### Results for crystals of two elements: densities

For 12 crystals of two elements, the densities were calculated in VASP with PBE, and the table collects the results. Unlike the other columns, the mean atomic mass was fixed by the formula alone.

\begin{tabular}{lrrr}
\hline
crystal & structure & density (g/cm³) & mean atomic mass (u) \\
\hline
Ca2H5 & P2/m & 1.020 & 12 \\
YF5 & P6/mmm & 2.391 & 31 \\
Sc3H & I4/mmm & 2.770 & 34 \\
MoSi4 & Fmmm & 4.257 & 42 \\
BeAs & zinc blende & 4.010 & 42 \\
Se3S2 & R-3m & 4.878 & 60 \\
ScAs2 & I-4m2 & 4.318 & 65 \\
Cu2Rh & I4/mmm & 9.962 & 77 \\
Mo5Si & P4/mmm & 9.204 & 85 \\
GaSb & zinc blende & 5.292 & 96 \\
Cs2Ge & P-3m1 & 2.877 & 113 \\
SrHf & zinc blende & 5.031 & 133 \\
\hline
\end{tabular}

Of all entries, the density was highest for Cu2Rh (9.962 g/cm³) and lowest for Ca2H5 (1.020 g/cm³). As a tendency, crystals with a higher mean atomic mass also showed a higher density. Cs2Ge and Se3S2 went against this. Cs2Ge had the higher mean atomic mass, 113 u against 60 u, but its density, 2.877 g/cm³, was lower than the 4.878 g/cm³ of Se3S2. Cs2Ge was less dense than Se3S2 although its atoms were heavier, because they took up more room (65.13 Å³ per atom against 20.50 Å³). SrHf and Cu2Rh likewise departed from the tendency. With 133 u, SrHf had a higher mean atomic mass than Cu2Rh, which had 77 u, but the density of SrHf (5.031 g/cm³) was lower than that of Cu2Rh (9.962 g/cm³). The volume per atom was 43.92 Å³ for SrHf and 12.78 Å³ for Cu2Rh. That difference explained why SrHf was the less dense one even though its atoms were heavier.

Compared with measurements, PBE usually gives slightly larger volumes and therefore slightly lower densities.